Densities of states near the Fermi level of crystals that contain tungsten

This table covers 9 crystals that contain tungsten. It gives their densities of states near the Fermi level, calculated with LDA. The program was Quantum ESPRESSO 7.5. Structures: relaxed first with PBEsol, a separate method. The mass column needs no calculation. The formula fixes it.

\begin{tabular}{lrrr}
\hline
crystal & structure & mean atomic mass (u) & DOS within 0.2 eV of the Fermi level (states/eV per atom) \\
\hline
Re2W & Fmmm & 185.42 & 0.911 \\
Hf2W & Fmmm & 180.27 & 1.358 \\
TaW2Mo & Cmm2 & 161.15 & 0.391 \\
ZrHfW2Mo2 & Imm2 & 138.22 & 0.483 \\
TaWN2 & P-6m2 & 98.20 & 0.402 \\
Ta2WN3 & P-62m & 97.96 & 0.490 \\
Hf4WC5 & R-3m & 95.79 & 0.206 \\
Ba2CoWO6 & Fm-3m & 61.34 & 0.455 \\
NbWSi3C5 & P3m1 & 42.11 & 0.320 \\
\hline
\end{tabular}

In most cases a higher density of states near the Fermi level goes with a higher mean atomic mass. This is a tendency, not a law. Not every pair fits. For Ta2WN3 the density of states near the Fermi level is 0.490 states/eV per atom and the mean atomic mass is 97.96 u. For TaW2Mo they are 0.391 states/eV per atom and 161.15 u. The mean atomic mass of Ta2WN3 is lower, although its density of states near the Fermi level is higher. Hf2W has the highest density of states near the Fermi level in the table, 1.358 states/eV per atom. Hf4WC5 has the lowest density of states near the Fermi level, 0.206 states/eV per atom.